Here we list surface energy, ionisation energy, electron affinity and band gap for 8 films that contain antimony. The calculations used r2SCAN and were run in the unnamed plane-wave code.

```
crystal,crystal structure,film,surface energy (J/m²),ionisation energy (eV),electron affinity (eV),band gap (eV)
RbGaSbH(11-20),P3m1,10.9 Å,0.387,4.2,2.462,1.7
AlGaSbP(11-20),R3m,4.2 Å,0.476,5.7,3.660,2.0
AlGa2InSb4(11-20),R3m,4.4 Å,0.432,5.1,3.744,1.4
ThSbTe(100),P4/nmm,8.8 Å,0.685,4.4,3.858,0.6
Al3Ga3Sb2As4(010),Cm,12.5 Å,0.783,4.9,4.046,0.9
NbRuSb(110),half-Heusler,8.7 Å,1.958,4.3,4.083,0.2
In3Sb2As(010),Imm2,20.7 Å,0.442,4.8,4.376,0.4
PtSbAs(001),P2_13,6.2 Å,0.887,5.0,4.609,0.4
```

Sorting by band gap roughly reverses the order by surface energy. Crystals with a larger band gap mostly have a lower surface energy. Compare Al3Ga3Sb2As4(010) and In3Sb2As(010). Al3Ga3Sb2As4(010) has the larger band gap, 0.9 eV against 0.4 eV. But its surface energy is higher, 0.783 J/m² against 0.442 J/m². Among these crystals, the surface energy of NbRuSb(110) is highest, at 1.958 J/m². The surface energy of RbGaSbH(11-20) is lowest, at 0.387 J/m². For the 4 crystals that contain gallium, the surface energy averages 0.519 J/m². For the remaining crystals it averages 0.993 J/m².